This entry collects mean nearest-neighbour distance, density and bulk modulus of 14 crystals that contain germanium, each obtained with Tersoff in LAMMPS.

| crystal | mean nearest-neighbour distance (Å) | density (g/cm³) | bulk modulus (GPa) |
|---|---|---|---|
| Si11Ge (Cm) | 2.3545 | 2.61 | 95.8 |
| Si9Ge (Imm2) | 2.3557 | 2.66 | 95.4 |
| Si3Ge (P-4m2) | 2.3670 | 3.16 | 91.9 |
| Si7Ge3 (Imm2) | 2.3700 | 3.31 | 90.7 |
| Si9Ge5 (Cm) | 2.3719 | 3.49 | 89.4 |
| Si7Ge5 (Cm) | 2.3748 | 3.68 | 88.1 |
| Si7Ge5 (P3m1) | 2.3778 | 3.68 | 88.0 |
| SiGe (wurtzite) | 2.3996 | 3.93 | 86.3 |
| SiGe (P6_3mc) | 2.3907 | 3.93 | 86.3 |
| SiGe (Pmma) | 2.3824 | 3.93 | 86.3 |
| SiGe (R-3m) | 2.3758 | 3.93 | 86.1 |
| SiGe3 (P-4m2) | 2.4159 | 4.66 | 80.9 |
| SiGe9 (I-4m2) | 2.4356 | 5.07 | 77.8 |
| Si3Ge5 (Amm2) | 2.3974 | 4.04 | 75.5 |

- As a rule, though not strictly, the bulk modulus falls as the density rises in this table.
- Compare SiGe3 with Si3Ge5: the density is 4.66 g/cm³ against 4.04 g/cm³, while the bulk modulus is 80.9 GPa against 75.5 GPa, so the bulk modulus of SiGe3 is higher despite its higher density.
- The bulk modulus of Si11Ge, 95.8 GPa, is the highest bulk modulus listed, while that of Si3Ge5, 75.5 GPa, is the lowest bulk modulus.